Computed c-axis product of resistivity and mean free path, basal-plane Drude plasma energy and density of crystals of space group I4mm

For 11 crystals of space group I4mm I calculated the c-axis product of resistivity and mean free path, basal-plane Drude plasma energy and density with PBEsol, running the calculations in VASP. The results are in the table that follows.

\begin{tabular}{lrrr}
\hline
crystal & c-axis product of resistivity and mean free path (×10⁻¹⁶ Ω m²) & basal-plane Drude plasma energy (eV) & density (g/cm³) \\
\hline
Cu2Au2BiSb & 10.7 & 7.2 & 12.48 \\
LaRhGe3 & 18.7 & 3.9 & 7.87 \\
TiTaNbC3 & 8.5 & 6.4 & 9.28 \\
Ti2NbCN2 & 16.7 & 7.8 & 6.37 \\
NiIrRu & 6.6 & 7.3 & 15.32 \\
NiCuSn & 9.8 & 6.5 & 9.38 \\
InNiCu & 7.4 & 6.7 & 9.46 \\
LaIrGe3 & 17.7 & 3.6 & 9.32 \\
CoNiCu & 8.1 & 6.2 & 9.37 \\
Hf2NbCN2 & 21.5 & 7.8 & 11.97 \\
Zr2NbCN2 & 19.8 & 7.6 & 7.50 \\
\hline
\end{tabular}

As far as this table goes, the c-axis product of resistivity and mean free path does not follow the basal-plane Drude plasma energy in any recognisable way. Going down a group does not change the basal-plane Drude plasma energy in one direction here: Ti2NbCN2 7.8 eV, Zr2NbCN2 7.6 eV, Hf2NbCN2 7.8 eV. The 3 crystals that contain nitrogen have a mean basal-plane Drude plasma energy of 7.7 eV, the others one of 6.0 eV.